Table of films with (10-10) faces with their surface energy and electron affinity

The table lists the surface energy and electron affinity of 9 films with (10-10) faces, calculated with PBEsol in GPAW 26.7.0.

```
crystal           crystal structure    film  surface energy (J/m²)  electron affinity (eV)
MgZnCdTe3(10-10)             P6_3mc  11.6 Å                    0.3                    3.78
HgTe(10-10)                wurtzite   4.0 Å                    0.1                    4.03
AlIn5N6(10-10)                 P31m   5.2 Å                    1.6                    4.75
Sn3Se2S(10-10)                P-3m1  14.4 Å                    0.4                    4.29
InP(10-10)                 wurtzite   7.2 Å                    0.6                    4.01
SiC(10-10)                NiAs type   5.0 Å                    2.9                    5.77
LiAgCl2(10-10)                 R-3m   4.3 Å                    0.3                    3.80
Mg6Te5Se(10-10)               P-3m1  10.7 Å                    0.7                    4.71
Al6SbAs5(10-10)                P31m  18.3 Å                    0.7                    3.92
```

When we move to crystals whose electron affinity is larger, the surface energy mostly becomes higher too. Compare Sn3Se2S(10-10) with Al6SbAs5(10-10): the electron affinity is 4.29 eV for Sn3Se2S(10-10) and 3.92 eV for Al6SbAs5(10-10), while the surface energy is 0.4 J/m² and 0.7 J/m². So the crystal with the larger electron affinity here has the lower surface energy. The smallest electron affinity belongs to MgZnCdTe3(10-10) (3.78 eV), the largest electron affinity to SiC(10-10) (5.77 eV).